Below are 7 crystals that contain hafnium with their densities of states at the Fermi level. The values come from calculations with PBEsol, run in FLEUR MaX-R8.1. The geometries come from an earlier relaxation with PBE. The mean atomic mass is fixed by the formula. It is not an output of the calculations.

| crystal | structure | DOS at the Fermi level (states/eV per atom) | mean atomic mass (u) |
|---|---|---|---|
| ZrHfH4 | C2/m | 0.185 | 45.6 |
| HfTi2CN2 | I4/mmm | 0.386 | 52.4 |
| Zr2HfCN2 | I4/mmm | 0.268 | 66.8 |
| HfVSi2 | Cmmm | 0.529 | 71.4 |
| Zr2Hf3N5 | C2/m | 0.312 | 78.8 |
| HfN | WC type | 0.881 | 96.2 |
| ZrHfCu2 | Pmma | 0.898 | 99.2 |

Of these crystals, ZrHfCu2 has the highest density of states at the Fermi level, at 0.898 states/eV per atom. ZrHfH4 has the lowest density of states at the Fermi level, at 0.185 states/eV per atom. A higher density of states at the Fermi level goes with a higher mean atomic mass in most cases here. One exception is HfTi2CN2 against Zr2HfCN2. HfTi2CN2 has the higher density of states at the Fermi level (0.386 states/eV per atom against 0.268 states/eV per atom), but its mean atomic mass is lower: 52.4 u against 66.8 u.